## Fluorine-doped crystals: substitution energy, density of states near the Fermi level and change in volume per atom

The substitution energy, density of states near the Fermi level and change in volume per atom of 8 fluorine-doped crystals were obtained from r2SCAN+D3(BJ) calculations run in the unnamed plane-wave code, and the results are tabulated here.

| crystal | crystal structure | defect | substitution energy (eV) | DOS within 0.4 eV of the Fermi level (states/eV per atom) | change in volume (%) |
|---|---|---|---|---|---|
| CdSn5O6 | Pmm2 | F-doped, cell of 24 atoms | −0.671 | 0.09 | 0.925 |
| TaS2 | R-3m | F-doped, cell of 24 atoms | −1.794 | 0.45 | −0.410 |
| CaCu2O3 | Pmmn | F-doped, cell of 48 atoms | −0.813 | 0.30 | −0.056 |
| ReW3SeS7 | P3m1 | F-doped, cell of 36 atoms | 0.064 | 0.30 | −1.202 |
| SnO | P4/nmm | F-doped, cell of 32 atoms | 0.097 | 0.07 | −1.840 |
| BaSrTa2O6 | P4/mmm | F-doped, cell of 40 atoms | 1.780 | 0.26 | 0.601 |
| La2BiO2 | I4/mmm | F-doped, cell of 25 atoms | −0.567 | 0.17 | −1.028 |
| Ba2IrO4 | I4/mmm | F-doped, cell of 35 atoms | −1.572 | 0.40 | 0.814 |

Crystals with a higher density of states near the Fermi level mostly had a lower substitution energy. One counterexample was F-doped ReW3SeS7, whose density of states near the Fermi level of 0.30 states/eV per atom was higher than that of F-doped CdSn5O6, at 0.09 states/eV per atom. Its substitution energy, 0.064 eV, was nevertheless higher than the −0.671 eV found for F-doped CdSn5O6. The highest density of states near the Fermi level in the table, 0.45 states/eV per atom, was found for F-doped TaS2. The lowest, 0.07 states/eV per atom, was found for F-doped SnO. Defect energies were for neutral defects, with atoms exchanged with the pure elements.